This table gives calculated values of the change in volume per atom and distance to the site's neighbours for 12 point defects in crystals that contain oxygen, with every calculation done in VASP 6.6.1 at the r2SCAN level.

\begin{tabular}{lrrrr}
\hline
crystal & crystal structure & defect & change in volume (\%) & mean distance to neighbours (Å) \\
\hline
MgZnO2 & Cm & 12.5\% Ni & -0.2 & 1.978 \\
Ba2HfRuO6 & P4/mmm & 16.7\% F & 2.8 & 2.101 \\
LaTaO4 & P2\_1/c & Mo-doped, cell of 24 atoms & -0.4 & 1.984 \\
TiSi3O8 & P2/m & 12.5\% N & 1.8 & 1.827 \\
ZnCuO2 & R3m & 14.3\% In & 2.7 & 2.068 \\
Mg3Zn2CdO6 & P3m1 & Fe-doped, cell of 36 atoms & 0.3 & 1.978 \\
TiNbO4 & Imm2 & 12.5\% N & -1.0 & 1.960 \\
NaCaBO3 & C2/c & 5.56\% Cl & 11.9 & 1.983 \\
SnO2 & rutile & 12.5\% Au & 0.8 & 2.078 \\
SrTiO3 & cubic perovskite & 12.5\% Ce & 0.0 & 2.713 \\
RuO2 & rutile & 12.5\% N & 0.6 & 1.893 \\
ZnSiO3 & R3m & 4.76\% N & 0.2 & 1.812 \\
\hline
\end{tabular}

The distance to the site's neighbours does not follow the change in volume per atom in any obvious pattern across this set of crystals. The two ends of the range of distance to the site's neighbours are SrTiO3 with 12.5% Ce, with the largest distance to the site's neighbours of 2.713 Å, and ZnSiO3 with 4.76% N, with the smallest distance to the site's neighbours of 1.812 Å.